Sheets that contain oxygen compared by electron affinity and band gap

Using rev-vdW-DF2 in VASP 6.6.1, we computed the electron affinity and band gap of 12 sheets that contain oxygen. The table summarizes what came out.

```
crystal           form  electron affinity (eV)  band gap (eV)
CrWO6     single layer                   8.575           0.15
YBrO      single layer                   2.767           4.60
NiCl2O8   single layer                   6.642           1.47
LiH2NO3   single layer                   3.908           2.51
Mg2H2O3       2 layers                   1.484           2.48
Hg4TeSO8  single layer                   5.091           2.08
MgH2O2    single layer                   1.627           3.03
AsPO4     single layer                   4.607           4.27
As3H5O10  single layer                   4.650           3.30
HfSnO3    single layer                   2.128           3.54
NiPtO4    single layer                   7.041           0.55
CrBrO         2 layers                   4.942           0.44
```

Sorting by electron affinity and by band gap gives broadly opposite orders, since crystals with a larger electron affinity tend to have a smaller band gap. AsPO4 and Mg2H2O3 go against this tendency. The electron affinity of AsPO4 (4.607 eV) is larger than that of Mg2H2O3 (1.484 eV), yet its band gap (4.27 eV) is larger than the band gap of Mg2H2O3 (2.48 eV).